# Crystals that contain thallium: calculated maximum zone-centre phonon frequency without LO shift and minimum optical phonon frequency

We calculated maximum zone-centre phonon frequency without LO shift and minimum optical phonon frequency for 13 crystals that contain thallium. The method was PET-OMAD-S, and the program was UPET 0.3.1.

| crystal | structure | max. phonon at Γ, no LO shift (cm⁻¹) | min. optical phonon at Γ (cm⁻¹) |
|---|---|---|---|
| InTlPt | half-Heusler | 125.9 | 108.01 |
| InTlCu2Se4 | I-4 | 200.9 | 48.91 |
| NaTlSb2S4 | C2/m | 255.2 | 43.94 |
| GaTlAsP | R3m | 327.3 | 41.45 |
| V2TlS2 | I4/mmm | 425.9 | 41.21 |
| Tl2CdTe4 | I-4 | 152.8 | 39.44 |
| TlCu2Se2 | I4/mmm | 194.8 | 37.95 |
| InTlSeS | P4/mmm | 167.6 | 33.74 |
| Tl2PbSe3 | C2/m | 121.8 | 24.19 |
| AlTl5Bi6 | I4/mmm | 112.7 | 21.96 |
| GaTlSe2 | I4/mcm | 264.0 | 16.76 |
| Zn3TlAs2P | P-6m2 | 358.3 | -52.96 |
| Na2ScTlCl6 | P4/mmm | 358.6 | -149.85 |

The highest maximum zone-centre phonon frequency without LO shift belongs to V2TlS2. The lowest belongs to AlTl5Bi6. Between the maximum zone-centre phonon frequency without LO shift and the minimum optical phonon frequency, this table shows no clear connection. The 3 crystals that contain indium have a mean maximum zone-centre phonon frequency without LO shift of 164.8 cm⁻¹. The others average 257.1 cm⁻¹. Imaginary phonon frequencies appear in the table with a negative sign. Where they occur, the structure is not stable in its present form.